A table of crystals of space group R32 with band gaps

We ran G0W0@PBE in VASP 6.6.1 on 10 crystals of space group R32. What came out is the band gaps you see in the table. The geometries here were relaxed with PBEsol first. These calculations used them as they were. Don't count the mean atomic mass as a result. It comes from the formula alone.

\begin{tabular}{lrr}
\hline
crystal & mean atomic mass (u) & band gap (eV) \\
\hline
ZrCdO3 & 50.3 & 3.7 \\
NaLiBi2O6 & 54.4 & 1.2 \\
MgGeO3 & 29.0 & 5.3 \\
SrZrAl2O6 & 32.9 & 5.3 \\
LaYAl2O6 & 37.8 & 6.9 \\
CdTiO3 & 41.7 & 3.3 \\
LaAl2InO6 & 40.4 & 3.3 \\
KTa2AgO6 & 60.5 & 3.4 \\
YInO3 & 50.3 & 4.0 \\
LaScAl2O6 & 33.4 & 6.1 \\
\hline
\end{tabular}

The mean atomic mass and the band gap mostly pull in opposite directions. The crystals with the higher mean atomic mass tend to have the smaller band gap. But look at ZrCdO3 and LaAl2InO6. ZrCdO3 has the higher mean atomic mass, 50.3 u against 40.4 u. Yet its band gap is larger: 3.7 eV against 3.3 eV. Split the table. The 4 crystals that contain aluminium have a mean band gap of 5.4 eV. The others have 3.5 eV. For the band gap, the two ends are LaYAl2O6 at 6.9 eV and NaLiBi2O6 at 1.2 eV.